Results for crystals of three elements: mean nearest-neighbour distance, band gap and minimum optical phonon frequency

Using VASP at the PW91 level, the mean nearest-neighbour distance, band gap and minimum optical phonon frequency were computed for 11 crystals of three elements, and the table below reports them.

| crystal | structure | mean nearest-neighbour distance (Å) | band gap (eV) | min. optical phonon at Γ (cm⁻¹) |
|---|---|---|---|---|
| ScAl3N4 | Pm-3m | 2.1086 | 2.1 | 248.87 |
| SnSiO4 | Cmmm | 1.8530 | 1.8 | 143.19 |
| ZrPtGe | half-Heusler | 2.6913 | 1.2 | 169.34 |
| Si2GeSn | P3m1 | 2.4913 | 0.0 | 57.24 |
| Al2CuRu | P4/mmm | 2.5893 | 0.0 | 131.48 |
| KCuO | half-Heusler | 2.5430 | 0.0 | -105.63 |
| Si6SnPb | R3m | 2.4716 | 0.0 | 43.67 |
| ZnCdO2 | P-4m2 | 2.0663 | 0.0 | 97.10 |
| KTl2Bi | Heusler | 3.5342 | 0.0 | 54.56 |
| Nb2CuRu | P4/mmm | 2.7478 | 0.0 | 112.22 |
| Hf2CdAg | P4mm | 2.9909 | 0.0 | 80.74 |

For most pairs of crystals in the table, the one whose minimum optical phonon frequency is higher also has the larger band gap. The comparison between ZrPtGe and SnSiO4 departs from this pattern, since ZrPtGe has the higher minimum optical phonon frequency, 169.34 cm⁻¹ against 143.19 cm⁻¹, while its band gap is smaller, 1.2 eV against 1.8 eV. Of the crystals in the table, ScAl3N4 has the highest minimum optical phonon frequency, at 248.87 cm⁻¹, and KCuO the lowest minimum optical phonon frequency, at -105.63 cm⁻¹. Frequencies in the table that carry a negative sign are imaginary frequencies, and their presence shows that this form of the structure is not stable.